Crystals of two elements and their mean nearest-neighbour distance and density

Calculations with r2SCAN+D3(BJ), carried out in GPAW 26.7.0, yielded the mean nearest-neighbour distance and density of the 9 crystals of two elements shown in the table. The mean atomic mass is not a result of the calculations but follows from the chemical formula.

| crystal | structure | mean nearest-neighbour distance (Å) | density (g/cm³) | mean atomic mass (u) |
|---|---|---|---|---|
| Cs3Bi | Fm-3m | 4.0188 | 5.049 | 152 |
| BiS | P-3m1 | 2.8213 | 7.279 | 121 |
| Mg2Si | antifluorite | 2.7288 | 2.035 | 26 |
| PtTe2 | CdI2 type | 2.6955 | 10.174 | 150 |
| HgSe | wurtzite | 2.6682 | 7.921 | 140 |
| TeCl2 | rutile | 2.6246 | 2.887 | 66 |
| BaO | P4/nmm | 2.5967 | 6.239 | 77 |
| BeCl2 | Ibam | 2.0287 | 2.076 | 27 |
| SiC | P6_3mc | 1.8821 | 3.234 | 20 |

A higher mean atomic mass is in general accompanied by a larger mean nearest-neighbour distance. The tendency is not followed by BaO and Mg2Si. Although the mean atomic mass of BaO is higher (77 u against 26 u), its mean nearest-neighbour distance is smaller than that of Mg2Si (2.5967 Å against 2.7288 Å). A similar exception is presented by PtTe2 in comparison with BiS. Although a higher mean atomic mass is computed for PtTe2 (150 u, against 121 u for BiS), a mean nearest-neighbour distance of 2.6955 Å is obtained, which is smaller than the value of 2.8213 Å for BiS. Cs3Bi and PtTe2 are nearly alike in mean atomic mass (152 u and 150 u) yet differ clearly in mean nearest-neighbour distance (4.0188 Å and 2.6955 Å). Among the crystals listed, Cs3Bi has the largest mean nearest-neighbour distance, at 4.0188 Å, and SiC the smallest, at 1.8821 Å.